Each row of the table is one of 11 crystals that contain silver, and the columns give the elastic constant C11, density of states near the Fermi level and bulk modulus. All values come from calculations with PBEsol, run in the unnamed code.

| crystal | C11 (GPa) | DOS within 0.2 eV of the Fermi level (states/eV per atom) | bulk modulus (GPa) |
|---|---|---|---|
| YAgSi (P-62m) | 168.85 | 0.165 | 101 |
| AgMo3 (Cu3Au type) | 304.37 | 0.605 | 245 |
| Cu2AgPt (I4/mmm) | 259.46 | 0.277 | 181 |
| AgAuPd2Sn2 (P-3m1) | 182.72 | 0.280 | 132 |
| MgAgSn (half-Heusler) | 88.73 | 0.354 | 64 |
| Ti3Co4Ag (R-3m) | 292.77 | 0.804 | 196 |
| NiAgRu2 (I4/mmm) | 344.01 | 1.250 | 243 |
| AgSnAs (P4_2/mmc) | 126.10 | 0.309 | 51 |
| TiAgRhRu (F-43m) | 221.58 | 1.317 | 211 |
| TiGa2Ag (P-6m2) | 172.50 | 0.535 | 114 |
| CuAg2Sn (I-4m2) | 126.93 | 0.255 | 107 |

The bulk modulus and the elastic constant C11 tend to go together in this table: a higher bulk modulus usually comes with a higher elastic constant C11. AgMo3 and NiAgRu2 go against this tendency. The bulk modulus of AgMo3 (245 GPa) is higher than that of NiAgRu2 (243 GPa), yet its elastic constant C11 (304.37 GPa) is lower than the elastic constant C11 of NiAgRu2 (344.01 GPa).

Of all crystals in the table, AgMo3 has the highest bulk modulus (245 GPa) and AgSnAs the lowest (51 GPa). Averaged over the 4 crystals that contain tin, the bulk modulus is 88 GPa. For the remaining crystals the mean is 184 GPa.